**Crystals of space group R-3m that contain tellurium: calculated density and mean nearest-neighbour distance**

For 7 crystals of space group R-3m that contain tellurium, the density and mean nearest-neighbour distance given in the table were obtained from SevenNet-l3i5 calculations performed with SevenNet. The mean atomic mass given in the table follows from the composition alone and does not depend on the calculations.

| crystal | mean atomic mass (u) | density (g/cm³) | mean nearest-neighbour distance (Å) |
|---|---|---|---|
| ZnPbTe2 | 131.94 | 7.455 | 3.014 |
| InCuTe2 | 108.39 | 7.083 | 2.880 |
| LiAlTe2 | 72.28 | 4.816 | 2.873 |
| GeSb2Te2Se2 | 104.18 | 6.202 | 2.902 |
| Ge5Te2S3 | 71.45 | 5.192 | 2.817 |
| TlSbTe2 | 145.34 | 6.942 | 3.197 |
| Sc2GeTe2Se2 | 82.24 | 4.585 | 2.685 |

The largest mean nearest-neighbour distance in the table is found for TlSbTe2, at 3.197 Å, and the smallest for Sc2GeTe2Se2, at 2.685 Å. The mean nearest-neighbour distance and the mean atomic mass tend to increase together, so that crystals whose mean nearest-neighbour distance is larger mostly show a higher mean atomic mass. For LiAlTe2 and Sc2GeTe2Se2 the tendency does not hold. With 2.873 Å, the mean nearest-neighbour distance of LiAlTe2 is larger than the 2.685 Å of Sc2GeTe2Se2, yet its mean atomic mass, 72.28 u, is lower than 82.24 u. Although InCuTe2 and LiAlTe2 have nearly the same mean nearest-neighbour distance (2.880 Å and 2.873 Å), their mean atomic masses differ clearly, at 108.39 u and 72.28 u.